## Ionisation energy and band gap for a set of films with (110) faces

All entries are calculated values: the ionisation energy and band gap of 8 films with (110) faces, computed with PBEsol using GPAW 26.7.0 with local orbitals. The calculations were performed on structures relaxed beforehand with r2SCAN.

<table>
<tr><th>crystal</th><th>crystal structure</th><th>film</th><th>ionisation energy (eV)</th><th>band gap (eV)</th></tr>
<tr><td>SnPbTe2(110)</td><td>P4/mmm</td><td>9.5 Å</td><td>4.17</td><td>0.4</td></tr>
<tr><td>SiGe(110)</td><td>zinc blende</td><td>11.7 Å, H-capped</td><td>4.32</td><td>1.0</td></tr>
<tr><td>BAs(110)</td><td>zinc blende</td><td>8.4 Å</td><td>5.12</td><td>0.5</td></tr>
<tr><td>Ba2YNbO6(110)</td><td>Fm-3m</td><td>9.0 Å</td><td>5.35</td><td>2.2</td></tr>
<tr><td>CdGeP2(110)</td><td>I-42d</td><td>6.1 Å</td><td>5.37</td><td>0.6</td></tr>
<tr><td>MgGeP2(110)</td><td>I-42d</td><td>8.2 Å</td><td>5.37</td><td>1.0</td></tr>
<tr><td>Ta2O5(110)</td><td>C2/c</td><td>9.1 Å</td><td>6.71</td><td>2.9</td></tr>
<tr><td>SiO2(110)</td><td>C222_1</td><td>4.4 Å</td><td>8.12</td><td>6.1</td></tr>
</table>

Ionisation energy and band gap are positively correlated in this set: crystals whose ionisation energy is higher mostly have a larger band gap. CdGeP2(110) and SiGe(110) run counter to this tendency. With 5.37 eV, CdGeP2(110) has a higher ionisation energy than SiGe(110) with 4.32 eV, but a smaller band gap: 0.6 eV compared with 1.0 eV. The 3 crystals that contain oxygen have a mean ionisation energy of 6.73 eV, compared with 4.87 eV for the others. SiO2(110) and SnPbTe2(110) mark the two ends of the ionisation energy range, at 8.12 eV and 4.17 eV respectively.